Computed density of states near the Fermi level and net spin moment per atom across crystals of space group P6_3/mmc

The table below lists the density of states near the Fermi level and net spin moment per atom of 9 crystals of space group P6_3/mmc, all calculated with PBE in CP2K.

| crystal | DOS within 0.2 eV of the Fermi level (states/eV per atom) | net moment per atom (μB) |
|---|---|---|
| Fe3Ge | 0.620 | 1.7 |
| Ni3Pd | 2.062 | 0.6 |
| YTiO3 | 0.518 | 0.1 |
| CrSi | 0.451 | 1.0 |
| Mn2Sn | 0.617 | 2.1 |
| FeNiGe | 0.930 | 0.9 |
| MnNiGe | 0.686 | 1.1 |
| MnCoGe | 0.709 | 1.1 |
| Fe3Sn | 0.607 | 1.8 |

We see no clear connection between the net spin moment per atom and the density of states near the Fermi level here. Averaged over the 3 crystals that contain nickel, the density of states near the Fermi level is 1.226 states/eV per atom. For the rest it is 0.587 states/eV per atom.